Below are surface energy, band gap, ionisation energy and electron affinity of 10 films that contain magnesium, calculated with PBEsol using the unnamed plane-wave code.

```
crystal,crystal structure,film,surface energy (J/m²),band gap (eV),ionisation energy (eV),electron affinity (eV)
Mg2Zn4Te3S3(010),Cm,12.4 Å,0.18,1.767,5.461,3.694
NaMgAs(001),P4/nmm,14.2 Å,0.29,1.048,3.017,1.970
MgZnCd2S4(11-20),P3m1,6.0 Å,0.46,2.358,6.091,3.734
Mg2CdSeS2(100),Cmc2_1,12.3 Å,0.56,2.516,6.216,3.700
Mg2As2O7(110),C2/m,15.3 Å,0.57,3.423,7.610,4.187
Mg2SnS3(10-10),P-3m1,13.1 Å,0.78,0.894,4.128,3.234
Mg6Se5S(010),C2/m,11.5 Å,0.78,1.210,5.016,3.805
Mg3Zn2O5(110),I4/mmm,6.4 Å,0.90,2.179,4.990,2.810
Mg3P2(11-20),P-3m1,12.4 Å,0.95,0.924,4.314,3.390
MgTaNbO6(100),P-42_1m,4.7 Å,1.02,3.090,7.986,4.896
```

- Surface energy does not follow electron affinity in any clear way here.
- Mg2Zn4Te3S3(010) and Mg2CdSeS2(100) match closely in electron affinity (3.694 eV, 3.700 eV) and still differ clearly in surface energy (0.18 J/m², 0.56 J/m²).
- For the 3 entries that contain oxygen, the mean surface energy comes to 0.83 J/m², while the rest come to 0.57 J/m².